## Table of mean nearest-neighbour distance and band gap for sheets that contain zinc

For 6 sheets that contain zinc, I calculated the mean nearest-neighbour distance and band gap with r2SCAN+D3(BJ) in GPAW 26.7.0. The results are in the table below.

| crystal | form | mean nearest-neighbour distance (Å) | band gap (eV) |
|---|---|---|---|
| ZnIn2S4 | single layer | 2.4059 | 0.00 |
| ZnSnTe2 | single layer | 2.7007 | 1.18 |
| ZnPS3 | 2 layers | 2.1340 | 2.63 |
| ZnI2 | single layer | 2.6248 | 3.34 |
| CaZnCl4 | single layer | 2.5174 | 4.91 |
| ZnCl2 | single layer | 2.4545 | 5.35 |

Across these crystals, the band gap and the mean nearest-neighbour distance vary without any clear relation to each other. At 5.35 eV, the band gap of ZnCl2 is the largest in the table. That of ZnIn2S4, at 0.00 eV, is the smallest.